Table of ionisation energy, electron affinity and band gap for films that contain carbon

I calculated the ionisation energy, electron affinity and band gap of 9 films that contain carbon with PBE0@PBE, using GPAW, and put the results in the table below. I took the crystal structures from an earlier relaxation with PBE and did not relax them again.

```
crystal         crystal structure             film  ionisation energy (eV)  electron affinity (eV)  band gap (eV)
TaGaC2(11-20)                 R3m            3.4 Å                    4.97                     2.6          2.325
ZrCdSeC(11-20)               P3m1            8.0 Å                    5.27                     3.1          2.173
Al2CS(11-20)                  R3m            3.5 Å                    5.80                     2.4          3.365
SiSnC2(11-20)                P3m1            6.7 Å                    5.85                     3.7          2.137
Li2CN2(100)                I4/mmm            5.6 Å                    6.07                     1.0          5.098
SiC(110)              zinc blende  7.8 Å, H-capped                    6.08                     2.4          3.690
SrCO3(110)                   Pnma            8.4 Å                    7.14                     1.6          5.580
Li2CO3(001)                  C2/c           11.5 Å                    7.92                     0.4          7.522
SiCO4(010)                     Cc           11.7 Å                   10.15                     4.1          6.025
```

Li2CO3(001) has the largest band gap in the table at 7.522 eV, and SiSnC2(11-20) has the smallest band gap at 2.137 eV. The band gap and the ionisation energy follow each other fairly well: a larger band gap mostly means a higher ionisation energy, with some exceptions.

It doesn't hold for every pair. For TaGaC2(11-20) I get a band gap of 2.325 eV and an ionisation energy of 4.97 eV, for SiSnC2(11-20) a band gap of 2.137 eV and an ionisation energy of 5.85 eV, so TaGaC2(11-20) has the larger band gap but its ionisation energy is lower. The 3 crystals that contain oxygen have a mean band gap of 6.376 eV, the others one of 3.131 eV.